The ionisation energy and minimum direct gap of 17 films that contain germanium have been calculated with HSE06, using VASP. The results are collected in the following table. The crystal structures had been relaxed with PBE before these calculations were made.

<table>
<tr><th>crystal</th><th>crystal structure</th><th>film</th><th>ionisation energy (eV)</th><th>minimum direct gap (eV)</th></tr>
<tr><td>SiGe(11-20)</td><td>P-3m1</td><td>5.9 Å, H-capped</td><td>5.51</td><td>3.00</td></tr>
<tr><td>ZnGeP2(110)</td><td>I-42d</td><td>7.8 Å</td><td>5.77</td><td>1.80</td></tr>
<tr><td>Ge3N4(0001)</td><td>P6_3/m</td><td>6.2 Å</td><td>7.01</td><td>2.16</td></tr>
<tr><td>SiGeO4(010)</td><td>P2_12_12</td><td>7.0 Å</td><td>8.52</td><td>4.47</td></tr>
<tr><td>Ge2Sb2Te5(010)</td><td>Cm</td><td>12.2 Å</td><td>4.84</td><td>0.82</td></tr>
<tr><td>SiGeN2O(010)</td><td>Cm</td><td>9.0 Å</td><td>7.45</td><td>3.28</td></tr>
<tr><td>Ge2TeS(010)</td><td>Cm</td><td>4.0 Å</td><td>5.47</td><td>1.87</td></tr>
<tr><td>SiGe3(11-20)</td><td>P3m1</td><td>12.0 Å, H-capped</td><td>4.82</td><td>1.66</td></tr>
<tr><td>Sc2GeTe3Se(100)</td><td>Imm2</td><td>14.5 Å</td><td>5.04</td><td>1.27</td></tr>
<tr><td>SiGeSn(010)</td><td>Cm</td><td>4.2 Å, H-capped</td><td>5.42</td><td>2.68</td></tr>
<tr><td>Ge2N2O(110)</td><td>Imm2</td><td>5.9 Å</td><td>7.31</td><td>3.00</td></tr>
<tr><td>Ge5Te4S(010)</td><td>Cm</td><td>8.3 Å</td><td>5.15</td><td>1.36</td></tr>
<tr><td>GeSnN2(010)</td><td>Ima2</td><td>11.7 Å</td><td>4.82</td><td>1.72</td></tr>
<tr><td>ZnGeN2(11-20)</td><td>P3m1</td><td>9.6 Å</td><td>5.85</td><td>1.08</td></tr>
<tr><td>GeSnO4(100)</td><td>Pmn2_1</td><td>9.3 Å</td><td>7.93</td><td>1.88</td></tr>
<tr><td>Si2Ge(100)</td><td>I-4m2</td><td>7.9 Å, H-capped</td><td>5.10</td><td>1.93</td></tr>
<tr><td>GeSnTeSe(11-20)</td><td>R3m</td><td>8.5 Å</td><td>5.04</td><td>1.27</td></tr>
</table>

Averaged over the 4 crystals that contain oxygen, the ionisation energy is 7.80 eV, while the remaining crystals average 5.37 eV. Crystals with a higher ionisation energy tend to have a larger minimum direct gap as well. An exception is found in ZnGeN2(11-20) and Si2Ge(100): the ionisation energy of ZnGeN2(11-20) is higher (5.85 eV against 5.10 eV), yet its minimum direct gap is smaller (1.08 eV against 1.93 eV).